**Gap between filled and empty levels and maximum atomic spin moment of point defects in crystals that contain arsenic**

The table below lists the gap between filled and empty levels and maximum atomic spin moment of 10 point defects in crystals that contain arsenic, which we calculate with PBE0 in VASP. All structures come from a prior relaxation with r2SCAN.

| crystal | crystal structure | defect | gap between filled and empty levels (eV) | max. spin moment of an atom (μB) |
|---|---|---|---|---|
| Na3AsSe3 | R3c | Si-doped, cell of 28 atoms | 2.32 | 0.20 |
| Tl3AsSe3 | R3m | Se-on-As antisite, cell of 28 atoms | 1.10 | 0.12 |
| Al3Sb2As | Imm2 | Al vacancy (next to 1 As and 3 Sb), cell of 29 atoms | 0.81 | 0.23 |
| In5SbAs3P | Cm | As vacancy (site 2 of 3), cell of 29 atoms | 0.69 | 0.06 |
| Al3Ga3Bi2As4 | Cm | Ga-on-As antisite (site 2 of 2), cell of 48 atoms | 0.67 | 0.17 |
| In3SbAs2 | I-4m2 | Sn-doped, cell of 30 atoms | 0.57 | 0.12 |
| AlGaIn3As5 | R3m | As vacancy (next to 1 Al and 3 In), cell of 29 atoms | 0.19 | 0.09 |
| Ca2AsI | P3m1 | 25% Sn | 0.00 | 0.43 |
| CaAs2O6 | P-31m | Sn-doped, cell of 27 atoms | 0.00 | 0.08 |
| Al4GaInAs6 | C222 | Sn-doped, cell of 24 atoms | 0.00 | 0.35 |

Across the table, gap between filled and empty levels and maximum atomic spin moment vary without a clear pattern between them.